Below you will find effective hole mass, effective electron mass and band gap of 10 crystals that contain arsenic. The numbers come from r2SCAN calculations run in GPAW 26.7.0. The mean atomic mass column is worked out from the formula and is not an output of the calculations.

```
crystal	structure	hole mass (mₑ)	electron mass (mₑ)	mean atomic mass (u)	band gap (eV)
Li2AsPS6	Cm	1.1	2.37	31.2	1.746
Al3AsP2	P3m1	0.3	0.32	36.3	1.713
Ga6As5P	P3m1	0.1	0.07	68.7	1.111
SrCaAsI	Pmm2	0.9	0.31	82.4	1.058
AlGa2SbAs2	Cm	0.2	0.07	73.0	1.054
ScAlGaInAs4	Pm	0.2	0.12	69.5	0.996
B4AsN3	P-43m	0.4	0.32	20.0	0.989
AlIn3As4	Pm	0.1	0.05	83.9	0.608
In6SbAsP4	Cm	0.1	0.04	84.1	0.439
Ga3InAs4	Amm2	0.1	0.04	78.0	0.417
```

Crystals that contain indium (4 of them) average 0.1 mₑ in effective hole mass, compared with 0.5 mₑ for the remainder. Sorting by effective electron mass mostly sorts by effective hole mass as well: crystals with a larger effective electron mass generally show a larger effective hole mass. Al3AsP2 goes against this: its effective electron mass is larger than that of SrCaAsI (0.32 mₑ against 0.31 mₑ), yet its effective hole mass is smaller (0.3 mₑ against 0.9 mₑ).